Entries: 12 crystals of three elements. Columns: volume per atom and density, as calculated with PBE in VASP. The mean atomic mass is not a calculated result. It follows from the formula. Measured volumes are usually slightly smaller than those from PBE, so measured densities are slightly higher.

```
crystal,mean atomic mass (u),volume per atom (Å³),density (g/cm³)
NaOs3F (Pm-3m),122.5,15.8,12.8
SnPb2O3 (P4/nmm),96.9,21.7,7.4
Sn2PbO2 (P4/mmm),95.3,22.4,7.1
GdY2O2 (P6/mmm),73.4,31.1,3.9
LaIrB3 (I4mm),72.7,13.3,9.1
GaBAs2 (P-4m2),57.6,18.5,5.2
Zr3AlN3 (P6_3/m),49.0,13.3,6.1
Al3BAs4 (P3m1),48.9,21.2,3.8
Zn2Ga2O3 (P-6m2),45.5,14.3,5.3
Mg2Zn3O (R-3m),43.5,17.2,4.2
Mg3ZnS4 (C2),33.3,17.6,3.1
Be4Ga2C (P4mm),26.8,14.1,3.2
```

The density and the mean atomic mass tend to rise together, with some exceptions. Zr3AlN3 and GdY2O2 run against this: Zr3AlN3 has the higher density (6.1 g/cm³ against 3.9 g/cm³), yet its mean atomic mass is lower, 49.0 u against 73.4 u. Density equals mean atomic mass over volume per atom. GdY2O2 has heavier atoms than Zr3AlN3, but they take up 31.1 Å³ against 13.3 Å³, and that is why GdY2O2 ends up less dense. NaOs3F has the highest density (12.8 g/cm³), Mg3ZnS4 the lowest (3.1 g/cm³).